**Mean nearest-neighbour distance and density in crystals that contain indium, calculated values**

For 11 crystals that contain indium, the table gives the mean nearest-neighbour distance and density as calculated with LDA using SIESTA. No calculation is needed for the mean atomic mass, which the formula fixes.

```
crystal      structure  mean nearest-neighbour distance (Å)  density (g/cm³)  mean atomic mass (u)
InAg3             Pmm2                                 2.85            10.46                 109.6
In3Ag7            P3m1                                 2.86            10.09                 110.0
InAuO2            R-3m                                 2.07             9.95                  85.9
In3Ni2           P-3m1                                 2.59             9.11                  92.4
InBi2SbSe6         R3m                                 2.84             7.05                 112.8
GaIn5As5N           Cm                                 2.41             5.86                  86.0
GaIn3Te2Se2       P3m1                                 2.66             5.66                 103.4
In5Sb4P            R3m                                 2.72             5.64                 109.2
ScInN2           P-4m2                                 2.10             5.35                  46.9
Ga4InAs2P3         R3m                                 2.38             4.83                  63.6
Sc2GaInS6        P-6m2                                 2.47             3.65                  46.7
```

The mean nearest-neighbour distance and the mean atomic mass mostly rise together across the table. Sc2GaInS6 runs against this: its mean nearest-neighbour distance is larger than that of InAuO2 (2.47 Å against 2.07 Å), yet its mean atomic mass is lower (46.7 u against 85.9 u). The largest mean nearest-neighbour distance is found for In3Ag7 and the smallest for InAuO2, with 2.86 Å and 2.07 Å. The calculations do not establish that each of these crystals can be made, and some exist only on paper.